Listed here are 8 crystals of two elements with their Fermi velocity, basal-plane Drude plasma energy and formation energy, calculated with PBEsol in the unnamed plane-wave code.

```
crystal	mean Fermi velocity (×10⁵ m/s)	basal-plane Drude plasma energy (eV)	formation energy (eV/atom)
CuPt (WC type)	7.2	7.643	-0.13
VP (NiAs type)	2.4	2.933	-0.93
TaAu2 (I4/mmm)	3.9	4.312	-0.02
NbRe2 (I4/mmm)	6.3	8.287	-0.01
NbPd2 (I4/mmm)	3.3	4.249	-0.40
VSe (NiAs type)	2.6	2.651	-0.50
RuMo (P-3m1)	4.4	7.266	0.12
TaNb (P4/nmm)	5.2	8.300	0.00
```

In general, a higher Fermi velocity goes with a higher basal-plane Drude plasma energy, with some exceptions. For CuPt and TaNb the order is not as expected. CuPt has a higher Fermi velocity (7.2 ×10⁵ m/s against 5.2 ×10⁵ m/s) and a lower basal-plane Drude plasma energy (7.643 eV against 8.300 eV). The basal-plane Drude plasma energy ranges from 2.651 eV for VSe to 8.300 eV for TaNb.